# Exercise: formation energy, maximum atomic spin moment and mean nearest-neighbour distance across crystals of space group Fm-3m

The table below lists the calculated formation energy, maximum atomic spin moment and mean nearest-neighbour distance of 11 crystals of space group Fm-3m, obtained with PBEsol in VASP.

| crystal | formation energy (eV/atom) | max. spin moment of an atom (μB) | mean nearest-neighbour distance (Å) |
|---|---|---|---|
| ZrVF6 | -3.28 | 2.5 | 2.019 |
| Y2TiAlO6 | -3.19 | 0.3 | 2.009 |
| La2AlFeO6 | -2.89 | 0.9 | 2.042 |
| Cs2KCrF6 | -2.85 | 2.8 | 2.234 |
| Sr2FeSeO6 | -1.89 | 3.5 | 2.098 |
| TaRuSn2O6 | -1.62 | 0.6 | 2.145 |
| CoWPb2O6 | -1.52 | 2.6 | 2.113 |
| NiWPb2O6 | -1.52 | 1.6 | 2.109 |
| Fe3Si | -0.39 | 2.5 | 2.396 |
| FeCoNi6 | -0.03 | 2.8 | 2.457 |
| MnW3 | 0.12 | 0.8 | 2.662 |

At the top of the range stands Sr2FeSeO6, with a maximum atomic spin moment of 3.5 μB. At the bottom stands Y2TiAlO6, with 0.3 μB. For this set, knowing mean nearest-neighbour distance tells us little about maximum atomic spin moment. Similar mean nearest-neighbour distance does not guarantee similar maximum atomic spin moment, as ZrVF6 (2.019 Å, 2.5 μB) and Y2TiAlO6 (2.009 Å, 0.3 μB) show. These calculations say nothing about whether each crystal can be made, and some are known only on paper.